### Density and mean nearest-neighbour distance in a set of crystals that contain niobium

We consider 11 crystals that contain niobium. Their density and mean nearest-neighbour distance were calculated with VASP at the PBEsol level and are listed below.

| crystal | structure | density (g/cm³) | mean nearest-neighbour distance (Å) |
|---|---|---|---|
| Ti4Nb3Al9 | P4/mmm | 4.6 | 2.796 |
| NbAg3 | Fm-3m | 10.3 | 2.793 |
| MgNb2 | P6_3/mmc | 6.5 | 2.741 |
| NbCo2Ag | Heusler | 10.0 | 2.578 |
| TiNbCu4 | Amm2 | 8.3 | 2.562 |
| TaNb7C8 | Fmm2 | 8.5 | 2.254 |
| TaNb5N6 | Imm2 | 9.5 | 2.211 |
| HfTi2Nb2N5 | R-3m | 8.6 | 2.150 |
| SrCaNbGaO6 | I-4 | 5.4 | 2.080 |
| NbCr4MoC6 | P-6m2 | 7.2 | 2.061 |
| NbWO5 | Amm2 | 6.3 | 1.915 |

In this table, the mean nearest-neighbour distance and the density show no clear relation. NbAg3 shows the highest density in the table (10.3 g/cm³), while the lowest belongs to Ti4Nb3Al9 (4.6 g/cm³). Calculations of this kind do not show whether all of these crystals can be made, and some of them exist only on paper.